**Table of density, formation energy and volume per atom for crystals that contain selenium**

The table lists the density, formation energy and volume per atom of 12 crystals that contain selenium. I calculated all values with PET-OMat-S+D3(BJ) in UPET 0.3.1. The calculations here do not establish that each crystal can be made. A few of them exist only on paper.

```
crystal          structure  density (g/cm³)  formation energy (eV/atom)  volume per atom (Å³)
CdSe           zinc blende            5.537                       -0.55                  28.7
WMo3Se2S6            P-6m2            6.300                       -0.89                  18.1
Pb4Te3Se             P-43m            5.874                       -0.16                  45.6
MgCdCu4Si2Se8           Pm            5.133                       -0.41                  21.8
Hg4Te2SeS            P-42m            7.736                       -0.12                  31.4
SrAlGaSe4           P4/nbm            4.540                       -1.15                  26.1
Li2Sc2TeSe3            R3m            3.643                       -1.22                  26.7
Ti2Sn3Se5S5             Cm            4.967                       -0.74                  22.4
MgGaSe2I              P2/m            4.646                       -0.62                  27.1
Sb2As2Te5Se             Pm            6.490                       -0.07                  28.4
HfSnSe2S2               Pm            6.048                       -0.94                  23.8
HgPb3SeS3               Pm            6.587                       -0.38                  31.4
```

The highest density in the table belongs to Hg4Te2SeS (7.736 g/cm³), the lowest to Li2Sc2TeSe3 (3.643 g/cm³). The density and the formation energy tend to move together in this set: crystals with a higher density usually have a higher formation energy.

Against this trend, WMo3Se2S6 has a formation energy of -0.89 eV/atom, which is lower than the -0.41 eV/atom of MgCdCu4Si2Se8, although its density of 6.300 g/cm³ is higher than the 5.133 g/cm³ of MgCdCu4Si2Se8. For the crystals that contain sulfur, 5 in all, the mean density comes to 6.328 g/cm³, against 5.123 g/cm³ for the remaining ones.